# Computed maximum atomic spin moment and maximum gap near the Fermi level for point defects in crystals that contain oxygen

The table lists the maximum atomic spin moment and maximum gap near the Fermi level of 10 point defects in crystals that contain oxygen, calculated with r2SCAN in VASP. The structures used here come from an earlier relaxation with PBEsol.

| crystal | crystal structure | defect | max. spin moment of an atom (μB) | max. gap near the Fermi level (eV) |
|---|---|---|---|---|
| Rb2KTaO8 | I-42m | Rb vacancy, cell of 23 atoms | 0.110 | 3.9 |
| MgTiO3 | R-3 | Ti vacancy, cell of 39 atoms | 0.636 | 2.5 |
| MgZnO2 | P3m1 | Zn vacancy, cell of 35 atoms | 0.265 | 2.4 |
| AlGa2InO6 | Cm | Ga vacancy (site 2 of 2), cell of 29 atoms | 0.623 | 2.1 |
| AlIn3O6 | R3 | In vacancy (site 3 of 3), cell of 39 atoms | 0.465 | 2.0 |
| NiO | R-3m | Fe-doped, cell of 28 atoms | 3.531 | 2.0 |
| BaZrO3 | I4/mcm | 16.7% N | 0.583 | 1.9 |
| NaRhO2 | R-3m | Rh-on-Na antisite, −3% biaxial strain in the (0001) plane, cell of 28 atoms | 1.589 | 1.3 |
| SiSn3O8 | Cmmm | Sn vacancy (site 1 of 2), cell of 23 atoms | 0.643 | 1.3 |
| MnCuO2 | P-1 | Ag-doped, cell of 32 atoms | 3.669 | 0.8 |

Ag-doped MnCuO2 marks the upper end of the maximum atomic spin moment range with 3.669 μB, and the Rb vacancy in Rb2KTaO8 the lower end with 0.110 μB. Across the table, the maximum gap near the Fermi level largely falls as the maximum atomic spin moment rises. The Ti vacancy in MgTiO3 has a larger maximum atomic spin moment than the In vacancy in AlIn3O6, 0.636 μB against 0.465 μB, but a larger maximum gap near the Fermi level, 2.5 eV against 2.0 eV. This runs against the trend. A further exception: Fe-doped NiO has the larger maximum atomic spin moment (3.531 μB against 0.643 μB for the Sn vacancy in SiSn3O8), yet its maximum gap near the Fermi level is larger (2.0 eV against 1.3 eV).